For 7 crystals that contain bismuth, the table gives effective electron mass and band gap. The values come from TASK calculations run in GPAW. Geometries come from a prior relaxation with r2SCAN. Mean atomic masses come straight from the formulas, not from the calculations.

| crystal | structure | electron mass (mₑ) | band gap (eV) | mean atomic mass (u) |
|---|---|---|---|---|
| Cs2AgBiBr6 | Fm-3m | 0.3 | 2.2 | 106.21 |
| NaBiSe2 | R-3m | 0.3 | 2.2 | 97.48 |
| CsBiTe2 | R-3m | 0.2 | 1.8 | 149.27 |
| NaMnBi | P4/nmm | 1.3 | 1.4 | 95.64 |
| TaRuBi | half-Heusler | 0.2 | 1.1 | 163.67 |
| TlBiSe2 | R-3m | 0.2 | 1.0 | 142.83 |
| SrAl2Bi2 | P6_3/mmc | 0.1 | 0.5 | 111.91 |

As a rule, the entries with a larger band gap are also those with a larger effective electron mass. The trend does not hold for Cs2AgBiBr6 and NaMnBi. Although the band gap of Cs2AgBiBr6 is larger (2.2 eV versus 1.4 eV), its effective electron mass is smaller (0.3 mₑ versus 1.3 mₑ).